Table of maximum zone-centre phonon frequency without LO shift and static permittivity for crystals of space group P3m1

Values of maximum zone-centre phonon frequency without LO shift and static permittivity for 6 crystals of space group P3m1 are given below. They were computed with VASP using PBE.

| crystal | max. phonon at Γ, no LO shift (cm⁻¹) | static relative permittivity |
|---|---|---|
| ScAlN2 | 656 | 12 |
| ScGaN2 | 601 | 13 |
| ScInN2 | 548 | 13 |
| LuScO3 | 536 | 24 |
| LaScO3 | 566 | 26 |
| LuInO3 | 509 | 28 |

In most cases, the higher the static permittivity, the lower the maximum zone-centre phonon frequency without LO shift. LaScO3 departs from the tendency relative to ScInN2: static permittivity 26 against 13, maximum zone-centre phonon frequency without LO shift 566 cm⁻¹ against 548 cm⁻¹. Its maximum zone-centre phonon frequency without LO shift is thus higher although its static permittivity is higher. Of all entries, LuInO3 has the highest static permittivity, at 28, and ScAlN2 the lowest, at 12. Mean static permittivity: 26 for the 3 crystals that contain oxygen, 13 for the rest.